The rows hold 15 crystals of space group I4/mcm that contain oxygen. Their minimum direct gap, effective electron mass and mean nearest-neighbour distance are calculated values, obtained with PBEsol in VASP.

```
crystal    minimum direct gap (eV)  electron mass (mₑ)  mean nearest-neighbour distance (Å)
ScInO3                       1.398                1.59                               2.1017
ScGaO3                       2.519                1.53                               1.9645
ScAlO3                       2.729                1.18                               1.9085
SrZrO3                       3.732                0.68                               2.1871
YAlO3                        3.619                0.63                               1.9607
Na3SeO4F                     3.542                0.58                               2.0030
SrTiO3                       1.932                0.58                               2.0880
LaAlO3                       3.560                0.54                               2.0218
Ba4NaBi3O                    0.674                0.43                               2.8870
MgZrO3                       2.001                0.33                               2.1070
PbZrO3                       2.210                0.30                               2.1981
ZrZnO3                       0.612                0.24                               2.0976
AlInO3                       0.822                0.21                               1.9384
AlBiO3                       1.668                0.21                               2.0110
ZnSnO3                       0.585                0.13                               2.0620
```

In this table the mean nearest-neighbour distance neither rises nor falls with the minimum direct gap in any clear way. No crystal in the table exceeds Ba4NaBi3O in mean nearest-neighbour distance, at 2.8870 Å. None falls below ScAlO3, at 1.9085 Å. Replacing one element by the next in its group gives ScAlO3 1.9085 Å, YAlO3 1.9607 Å, LaAlO3 2.0218 Å. The mean nearest-neighbour distance increases each time.